For 6 crystals of space group Pm, the table gives the band gaps as we calculate them with r2SCAN0, using VASP. These calculations start from structures that we relax beforehand with PBE. Unlike the other columns, the mean atomic mass follows directly from the formula.

```
crystal,band gap (eV),mean atomic mass (u)
Bi2Sb2Te3Se3,1.5,128
ScBiSb2Te3Se3,2.0,112
Sc2Sb2Te3Se3,1.5,95
Al3SbAs2,2.6,59
YGa2BN4,3.1,37
ScGa2BN4,4.6,31
```

We see band gap and mean atomic mass move in opposite directions in most rows: a crystal with a larger band gap usually has a lower mean atomic mass. ScBiSb2Te3Se3 and Sc2Sb2Te3Se3 go against this tendency. The band gap of ScBiSb2Te3Se3 is larger (2.0 eV against 1.5 eV), yet its mean atomic mass is higher (112 u against 95 u).